**Computed values of minimum optical phonon frequency and density for crystals that contain oxygen**

The 9 crystals that contain oxygen in the table below are compared by their minimum optical phonon frequency and density, which were computed with VASP 6.6.1 at the PBEsol level.

| crystal | min. optical phonon at Γ (cm⁻¹) | density (g/cm³) |
|---|---|---|
| Mg3ZnO4 (P-6m2) | 149.6 | 3.8 |
| Hf2CO (R-3m) | 136.8 | 13.5 |
| PtO (P4_2/mmc) | 135.8 | 13.8 |
| MoSO (P4/nmm) | 103.3 | 5.8 |
| HfGeO4 (C2/m) | 80.9 | 6.9 |
| ScAuO2 (P6_3/mmc) | 50.0 | 8.4 |
| NaLaMoO5 (P4/nmm) | −73.8 | 4.5 |
| TaPbSbO6 (F-43m) | −78.3 | 8.2 |
| VBO4 (Cmmm) | −489.6 | 4.3 |

Of all the crystals in the table, Mg3ZnO4 has the highest minimum optical phonon frequency at 149.6 cm⁻¹, while VBO4 has the lowest minimum optical phonon frequency at −489.6 cm⁻¹. Knowing the minimum optical phonon frequency of a crystal in this table does not give a clear indication of its density.

Whenever a frequency in the table is negative, it indicates an imaginary mode, and the structure is then not stable in this form.